Maximum zone-centre phonon frequency without LO shift and c-axis Drude plasma energy of crystals of space group I4/mmm from calculation

The table lists 12 crystals of space group I4/mmm with their maximum zone-centre phonon frequency without LO shift and c-axis Drude plasma energy, calculated with PBEsol in the unnamed plane-wave code.

```
crystal   max. phonon at Γ, no LO shift (cm⁻¹)  c-axis Drude plasma energy (eV)
Pt2Mo                                    173.1                            2.133
BaPd2As2                                 181.9                            5.554
Ta2PtRu                                  207.6                            4.946
CuPd3                                    234.4                            4.135
NiCu2Ag                                  249.1                            6.327
InNi2Cu                                  252.6                            7.417
WMo2                                     258.7                            8.169
Ti3Pd2                                   263.5                            2.780
TiW2                                     266.6                            4.666
Ti2Cd                                    274.1                            3.185
RbS2                                     592.5                            4.027
Nb3CN2                                   648.5                            7.413
```

Sorting the crystals by c-axis Drude plasma energy gives no clear pattern in their maximum zone-centre phonon frequency without LO shift. Averaged over the 3 crystals that contain titanium, the c-axis Drude plasma energy is 3.544 eV. For the remaining crystals the mean is 5.569 eV.